# Crystals of space group C2/m that contain nitrogen: shear modulus and minimum optical phonon frequency

Below are shear modulus and minimum optical phonon frequency for 11 crystals of space group C2/m that contain nitrogen. All values come from PBEsol calculations run in VASP.

```
crystal,shear modulus (GPa),min. optical phonon at Γ (cm⁻¹)
YAl2GaN4,124,117
Y2ScInN4,109,110
YScInN3,109,120
Sc4InN5,141,128
ScAl5N6,194,251
ScGaIn4N6,100,64
ZrHfN2,169,141
YSc3In2N6,120,131
YAl2InN4,122,144
Sc2AlN3,157,166
Mg2HgC3N6,26,81
```

At 251 cm⁻¹, the minimum optical phonon frequency of ScAl5N6 is the highest in the table. At 64 cm⁻¹, that of ScGaIn4N6 is the lowest. For most crystals, the higher the minimum optical phonon frequency, the higher the shear modulus. YSc3In2N6 and YAl2GaN4 go against this. YSc3In2N6 has the higher minimum optical phonon frequency (131 cm⁻¹ against 117 cm⁻¹), yet its shear modulus, 120 GPa, is lower than that of YAl2GaN4, 124 GPa. The mean minimum optical phonon frequency is 170 cm⁻¹ among the 4 crystals that contain aluminium and 111 cm⁻¹ among the others.